VASP 6.6.1 calculations with r2SCAN+rVV10 give the band gaps of the 11 crystals of three elements listed here. All crystal structures had been relaxed with PBE+D3(BJ) prior to these calculations. The column of mean atomic mass follows directly from each formula.

```
crystal  structure  mean atomic mass (u)  band gap (eV)
ReMoSe4      P-6m2                   100           0.00
HgPBr           Cm                   104           0.00
HfVS4        P-3m1                    60           0.00
Al2BiSb       P4mm                    96           0.00
TaWS4         P2/m                    82           0.00
PtSn2S6      P-3m1                    69           0.85
WMo3S8       P-6m2                    61           0.86
CdGeBr6         R3                    83           1.59
MgSnO2        P4mm                    44           1.67
GaAlN2       P-6m2                    31           1.97
InB7N8        Cmm2                    19           2.91
```

A larger band gap tends to go with a lower mean atomic mass. Compared with HfVS4, CdGeBr6 has a larger band gap, 1.59 eV against 0.00 eV, but a higher mean atomic mass, 83 u against 60 u.